Crystals that contain tellurium: computed density and volume per atom

The table summarizes the density and volume per atom computed for 14 crystals that contain tellurium, using the PBE method as implemented in VASP. The values of the mean atomic mass are derived from the composition alone and are not results of the calculations.

```
crystal      structure  mean atomic mass (u)  density (g/cm³)  volume per atom (Å³)
Bi3Te2S           P4mm                   152             5.79                  43.7
Bi2Te         P4_2/nmc                   182             8.07                  37.4
Cd3HgTe4         I-42m                   131             5.98                  36.4
Mg2CdTe3            P1                    91             4.26                  35.3
SnBi4Te         P4/nmm                   180             8.60                  34.8
MgB2Te4           Immm                    79             3.87                  34.1
In3WTe           Pm-3m                   131             6.93                  31.4
Na3Te4          P4/mmm                    83             4.58                  30.0
Mg5Te2           P-3m1                    54             3.22                  27.7
Mg5Te2          P6/mmm                    54             3.38                  26.5
ZnBe3Te4         P-4m2                    75             5.13                  24.4
Ti2TeS            C2/m                    64             4.65                  22.8
Mo2Te     antifluorite                   106             8.72                  20.3
Si2TeS3         P6/mmm                    47             4.06                  19.1
```

The upper end of the density range is occupied by Mo2Te (8.72 g/cm³) and the lower end by Mg5Te2 (P-3m1) (3.22 g/cm³). As a general tendency, crystals whose density is higher also have a higher mean atomic mass. This tendency is not followed by ZnBe3Te4 and Mg2CdTe3. Although the density of ZnBe3Te4 is higher (5.13 g/cm³ against 4.26 g/cm³), its mean atomic mass of 75 u is lower than the 91 u of Mg2CdTe3. Although the atoms of Mg2CdTe3 are heavier than those of ZnBe3Te4, a lower density is obtained for Mg2CdTe3, because they take up more room (35.3 Å³ against 24.4 Å³ per atom). Another deviation is observed for Mo2Te relative to Bi3Te2S. The density of Mo2Te is higher, at 8.72 g/cm³ compared with 5.79 g/cm³, whereas its mean atomic mass is lower, at 106 u compared with 152 u. The volume per atom of Bi3Te2S, 43.7 Å³, exceeds that of Mo2Te, 20.3 Å³, and this is why Bi3Te2S is the less dense crystal even though its atoms are heavier. Similar densities are obtained for SnBi4Te and Mo2Te (8.60 g/cm³ against 8.72 g/cm³), whereas their mean atomic masses are clearly distinct (180 u against 106 u).